# Table of mean nearest-neighbour distance, band gap and density for crystals that contain selenium

We ran PBEsol calculations in the unnamed plane-wave code for 13 crystals that contain selenium, and the table gives their mean nearest-neighbour distance, band gap and density. The column for mean atomic mass is taken from the formula, not from the calculations.

| crystal | mean nearest-neighbour distance (Å) | mean atomic mass (u) | band gap (eV) | density (g/cm³) |
|---|---|---|---|---|
| Pb2TeSe (P4/nmm) | 3.06 | 155.2 | 0.3 | 8.32 |
| Ca2TeSe (P-6m2) | 3.03 | 71.7 | 1.5 | 4.18 |
| SnPbSe2 (P4/mmm) | 3.02 | 121.0 | 0.0 | 7.32 |
| Sr3SeS2 (P-3m1) | 3.01 | 67.7 | 2.1 | 4.07 |
| Ge2SnPbSe4 (P4/mmm) | 2.91 | 98.4 | 0.0 | 6.60 |
| MgCd3Se4 (R-3m) | 2.79 | 84.7 | 0.0 | 6.45 |
| InAgSe2 (P4/nmm) | 2.73 | 95.2 | 0.0 | 7.22 |
| ZnCd4Te3Se2 (R3m) | 2.64 | 105.6 | 0.2 | 5.76 |
| Cd2SeS (Pmn2_1) | 2.55 | 84.0 | 0.7 | 5.29 |
| ZnCuAgSnSe4 (I-4) | 2.44 | 83.9 | 0.0 | 5.78 |
| AlGaCu2Se4 (I-4) | 2.39 | 67.5 | 0.5 | 5.24 |
| Ti2NiSe2S2 (C2/m) | 2.39 | 53.8 | 0.0 | 5.50 |
| MoSeO (P2_13) | 2.23 | 63.6 | 0.0 | 7.37 |

Crystals with a higher density mostly have a smaller band gap. An exception appears with Pb2TeSe (density 8.32 g/cm³, band gap 0.3 eV) and MgCd3Se4 (density 6.45 g/cm³, band gap 0.0 eV): the crystal with the higher density, Pb2TeSe, has the larger band gap. No crystal here exceeds the density of Pb2TeSe, which is 8.32 g/cm³, and none falls below that of Sr3SeS2, which is 4.07 g/cm³.